**Computed refractive index, maximum zone-centre phonon frequency without LO shift and static permittivity for crystals that contain silicon**

The table covers 18 crystals that contain silicon. Their refractive index, maximum zone-centre phonon frequency without LO shift and static permittivity were obtained from calculations with PBEsol in VASP 6.6.1. Whether every crystal here can be synthesised is not established by the calculations, and some are purely hypothetical.

```
crystal       structure  long-wavelength refractive index  max. phonon at Γ, no LO shift (cm⁻¹)  static relative permittivity
HfPdSi     half-Heusler                               4.2                                272.06                            21
Si2SnC3          Cmc2_1                               2.9                                824.45                            12
SiGeS4              I-4                               2.4                                522.61                             9
SiSn3O8             R-3                               2.3                                708.35                            27
Mg2SiGeN4           I-4                               2.2                                806.77                             9
Li2SiN2          I4/mmm                               2.1                               1253.06                             7
Zn2SiO4            Pbam                               2.1                                792.61                            16
HfSi2SnO8          Immm                               2.1                                861.62                            16
NaSi2N3          Cmc2_1                               2.1                               1100.80                             8
SnSiO4         P2_12_12                               2.0                                794.21                            15
ZrSi2SnO8         I-4m2                               2.0                                991.05                            12
Zn2SiO4          spinel                               2.0                                804.10                            12
Si3GeO8            P2/m                               1.9                                944.23                            11
MgSiO3             Cmcm                               1.8                                805.69                            14
SiGeO4           C222_1                               1.6                               1095.45                             5
ZrSiO4            F-43m                               1.5                               1049.40                             4
SiO2         P2_12_12_1                               1.5                               1184.40                             4
SiO2                 C2                               1.4                               1180.73                             3
```

- The maximum zone-centre phonon frequency without LO shift ranges from 272.06 cm⁻¹ for HfPdSi to 1253.06 cm⁻¹ for Li2SiN2.
- Where the maximum zone-centre phonon frequency without LO shift is higher, the static permittivity is usually lower.
- HfSi2SnO8 and SiGeS4 do not follow this: HfSi2SnO8 has the higher maximum zone-centre phonon frequency without LO shift (861.62 cm⁻¹ against 522.61 cm⁻¹), but its static permittivity is higher (16 against 9).